Crystals of space group C2/c that contain oxygen: formation energy, mean nearest-neighbour distance and density

The numbers in this table are calculated, not measured: formation energy, mean nearest-neighbour distance and density for 14 crystals of space group C2/c that contain oxygen, from MACE-MPA-0+D3(BJ) runs in MACE. The mean atomic mass is not a calculated result. It follows directly from the formula.

```json
[
  {"crystal": "CaGa4O7", "formation energy (eV/atom)": -2.3052, "mean atomic mass (u)": 35.9, "mean nearest-neighbour distance (Å)": 1.881, "density (g/cm³)": 4.3},
  {"crystal": "SnO2", "formation energy (eV/atom)": -1.5902, "mean atomic mass (u)": 50.2, "mean nearest-neighbour distance (Å)": 1.995, "density (g/cm³)": 5.5},
  {"crystal": "AuSbO4", "formation energy (eV/atom)": -0.8645, "mean atomic mass (u)": 63.8, "mean nearest-neighbour distance (Å)": 1.988, "density (g/cm³)": 6.3},
  {"crystal": "Li2ZrO3", "formation energy (eV/atom)": -2.9185, "mean atomic mass (u)": 25.5, "mean nearest-neighbour distance (Å)": 2.096, "density (g/cm³)": 4.2},
  {"crystal": "La2SeO6", "formation energy (eV/atom)": -2.6407, "mean atomic mass (u)": 50.3, "mean nearest-neighbour distance (Å)": 1.991, "density (g/cm³)": 5.8},
  {"crystal": "Ta2O5", "formation energy (eV/atom)": -3.0324, "mean atomic mass (u)": 63.1, "mean nearest-neighbour distance (Å)": 1.907, "density (g/cm³)": 8.7},
  {"crystal": "Y2ZrO5", "formation energy (eV/atom)": -3.6698, "mean atomic mass (u)": 43.6, "mean nearest-neighbour distance (Å)": 2.136, "density (g/cm³)": 5.0},
  {"crystal": "SnSiO4", "formation energy (eV/atom)": -2.1905, "mean atomic mass (u)": 35.1, "mean nearest-neighbour distance (Å)": 1.723, "density (g/cm³)": 3.2},
  {"crystal": "YTaO4", "formation energy (eV/atom)": -3.4809, "mean atomic mass (u)": 55.6, "mean nearest-neighbour distance (Å)": 1.976, "density (g/cm³)": 7.4},
  {"crystal": "Nb2O5", "formation energy (eV/atom)": -2.7095, "mean atomic mass (u)": 38.0, "mean nearest-neighbour distance (Å)": 1.880, "density (g/cm³)": 5.1},
  {"crystal": "HfSiO4", "formation energy (eV/atom)": -3.1414, "mean atomic mass (u)": 45.1, "mean nearest-neighbour distance (Å)": 1.728, "density (g/cm³)": 4.0},
  {"crystal": "CaAl4O7", "formation energy (eV/atom)": -3.2554, "mean atomic mass (u)": 21.7, "mean nearest-neighbour distance (Å)": 1.804, "density (g/cm³)": 2.9},
  {"crystal": "SiGeO4", "formation energy (eV/atom)": -2.3546, "mean atomic mass (u)": 27.5, "mean nearest-neighbour distance (Å)": 1.657, "density (g/cm³)": 3.0},
  {"crystal": "Li2TaNbO6", "formation energy (eV/atom)": -2.7204, "mean atomic mass (u)": 38.4, "mean nearest-neighbour distance (Å)": 1.997, "density (g/cm³)": 5.3}
]
```

The density runs from 2.9 g/cm³ for CaAl4O7 up to 8.7 g/cm³ for Ta2O5. There is a general tendency for a higher density to come with a higher mean atomic mass. Compare Nb2O5 with HfSiO4: density is 5.1 g/cm³ and 4.0 g/cm³, mean atomic mass is 38.0 u and 45.1 u. So Nb2O5 has the higher density but the lower mean atomic mass. The lower density of HfSiO4 comes from its atoms taking up more room: 18.5 Å³ per atom for HfSiO4, 12.5 Å³ for Nb2O5. That outweighs the heavier atoms, since density is mean atomic mass over volume per atom. The 3 crystals that contain tantalum have a mean density of 7.1 g/cm³. For the others the mean is 4.5 g/cm³.